Point defects in crystals that contain copper: distance to the site's neighbours and change in volume per atom

Distance to the site's neighbours and change in volume per atom of 11 point defects in crystals that contain copper, from PBEsol calculations in the unnamed plane-wave code.

\begin{tabular}{lrrrr}
\hline
crystal & crystal structure & defect & mean distance to neighbours (Å) & change in volume (\%) \\
\hline
Ti2FeCuO6 & R3 & Ga-doped, cell of 40 atoms & 2.012 & -0.29 \\
SrCuSeF & P4/nmm & 25\% Na & 2.312 & 0.12 \\
Cu2ZnSnS4 & I-42m & Zr-doped, cell of 32 atoms & 2.425 & -0.15 \\
Cu & fcc & 3.7\% Be & 2.484 & -0.85 \\
Li4FeCuCl8 & C2/m & 12.5\% Se & 2.555 & 1.15 \\
Cu2AgPS4 & Pmn2\_1 & Br-doped, cell of 32 atoms & 2.603 & 2.72 \\
CdCuAgSnSe4 & I-4 & Cl-doped, cell of 40 atoms & 2.685 & 0.52 \\
AlCu3Pt4 & I4/mmm & Au-doped, cell of 32 atoms & 2.703 & 0.49 \\
Al6Cu5Ir & Pmmm & Li-doped, cell of 24 atoms & 2.743 & 0.45 \\
NiCuPd4Sn2 & Pmmm & 12.5\% Pt & 2.760 & 0.25 \\
Ti2CuSb3 & P-4m2 & Ge-doped, cell of 24 atoms & 2.765 & -0.99 \\
\hline
\end{tabular}

Between distance to the site's neighbours and change in volume per atom there is no clear trend in these data. Ge-doped Ti2CuSb3 tops the table in distance to the site's neighbours with 2.765 Å, and Ga-doped Ti2FeCuO6 comes last with 2.012 Å.